**Crystals of three elements: elastic constant C44, elastic constant C11, density and minimum optical phonon frequency**

Scope: 10 crystals of three elements. Quantities: elastic constant C44, elastic constant C11, density and minimum optical phonon frequency. All were calculated with MACE-MPA-0 in MACE.

```
crystal,structure,C44 (GPa),C11 (GPa),density (g/cm³),min. optical phonon at Γ (cm⁻¹)
Al4GaSb5,R3m,22.2,91.92,4.369,36
Ga6AsN5,P3m1,44.4,202.52,5.928,45
Co3Pt2Mo5,P4/mmm,140.7,449.97,12.454,54
Zn3Sb2P4,P-43m,4.8,71.29,4.343,55
Sr2CaTe3,P-3m1,27.5,62.37,4.575,61
GaBP2,P3m1,45.6,131.96,3.762,121
Ni6Si2Ge,P-62m,100.2,314.70,7.848,128
Mg2SnO4,spinel,92.9,204.27,4.722,140
Co2NiCu,P4/mmm,123.5,263.19,8.880,145
NbCoPb,half-Heusler,57.8,291.01,10.548,176
```

The density ranges from 3.762 g/cm³ for GaBP2 to 12.454 g/cm³ for Co3Pt2Mo5. The trend is positive. Crystals whose elastic constant C11 is higher usually show a higher density. GaBP2 and Sr2CaTe3 do not fit. With 131.96 GPa against 62.37 GPa, GaBP2 has the higher elastic constant C11. Its density, 3.762 g/cm³, is nonetheless lower than that of Sr2CaTe3, 4.575 g/cm³.